This table holds the distance to the site's neighbours, maximum gap near the Fermi level and substitution energy of 14 niobium-doped crystals. The numbers come from PBE+D3(BJ) calculations run in VASP 6.6.1.

| crystal | crystal structure | defect | mean distance to neighbours (Å) | max. gap near the Fermi level (eV) | substitution energy (eV) |
|---|---|---|---|---|---|
| ZrHfS4 | C2/m | Nb-doped, cell of 36 atoms | 2.4800 | 0.484 | 2.2 |
| WMoSeS3 | P3m1 | Nb-doped, cell of 24 atoms | 2.4868 | 0.592 | −0.4 |
| WMoSe4 | P-6m2 | Nb-doped, cell of 24 atoms | 2.5599 | 0.693 | −0.5 |
| WMoTe4 | P-6m2 | Nb-doped, cell of 24 atoms | 2.7511 | 0.444 | −0.5 |
| MoS2 | P6_3/mmc | Nb-doped, +1.5% biaxial strain in the (0001) plane, cell of 24 atoms | 2.4348 | 0.439 | −0.6 |
| WMo3S8 | P-6m2 | Nb-doped, cell of 48 atoms | 2.4307 | 0.404 | −0.6 |
| W3MoS8 | Pmm2 | Nb-doped, cell of 24 atoms | 2.4347 | 0.598 | −0.7 |
| WMoS4 | P-6m2 | Nb-doped, +2% biaxial strain in the (0001) plane, cell of 24 atoms | 2.4393 | 0.605 | −0.7 |
| WS2 | P6_3/mmc | Nb-doped, cell of 24 atoms | 2.4346 | 0.732 | −0.7 |
| WSe2 | P6_3/mmc | Nb-doped, cell of 24 atoms | 2.5646 | 0.746 | −0.8 |
| W3SeS5 | Cm | Nb-doped, cell of 27 atoms | 2.4656 | 0.827 | −0.9 |
| Mo2TeS3 | P3m1 | Nb-doped, cell of 24 atoms | 2.4523 | 0.242 | −1.0 |
| WSeS | P-6m2 | Nb-doped, cell of 24 atoms | 2.4513 | 0.727 | −1.0 |
| WMoTe2S2 | P-6m2 | Nb-doped, cell of 24 atoms | 2.4714 | 0.375 | −1.4 |

- The distance to the site's neighbours is largest for Nb-doped WMoTe4 (2.7511 Å) and smallest for Nb-doped WMo3S8 (2.4307 Å).
- Plot substitution energy against distance to the site's neighbours for these crystals. The points show no clear pattern.
- Compare Nb-doped ZrHfS4 and Nb-doped WMoSeS3. The distance to the site's neighbours is nearly equal (2.4800 Å and 2.4868 Å). The substitution energy, however, is 2.2 eV and −0.4 eV.

Defect energies here refer to the pure elements as the source and sink of atoms. The defects are neutral.